**Crystals of space group Pmmn: longitudinal speed of sound, bulk modulus and lattice parameter c**

We calculated the longitudinal speed of sound, bulk modulus and lattice parameter c for 6 crystals of space group Pmmn using SevenNet-0 in SevenNet, and the results are gathered in the table.

```
crystal    longitudinal speed of sound (km/s)  bulk modulus (GPa)  c (Å)
WSiGe                                     4.7              175.81   6.63
BaSrO4                                    4.8               67.67   7.48
NiPd                                      4.9              188.32   5.33
Hf2GeSnO8                                 6.2              185.48   6.33
ScInN2                                    6.5              165.33   6.46
HfTiN2                                    6.7              289.55   6.22
```

- Of all entries, HfTiN2 has the highest bulk modulus (289.55 GPa) and BaSrO4 has the lowest bulk modulus (67.67 GPa).
- By and large, the lattice parameter c and the bulk modulus move in opposite directions here: where the lattice parameter c is larger, the bulk modulus is usually lower.
- There are exceptions, WSiGe among them. Its lattice parameter c (6.63 Å) is larger than that of ScInN2 (6.46 Å), while its bulk modulus (175.81 GPa) is higher than that of ScInN2 (165.33 GPa).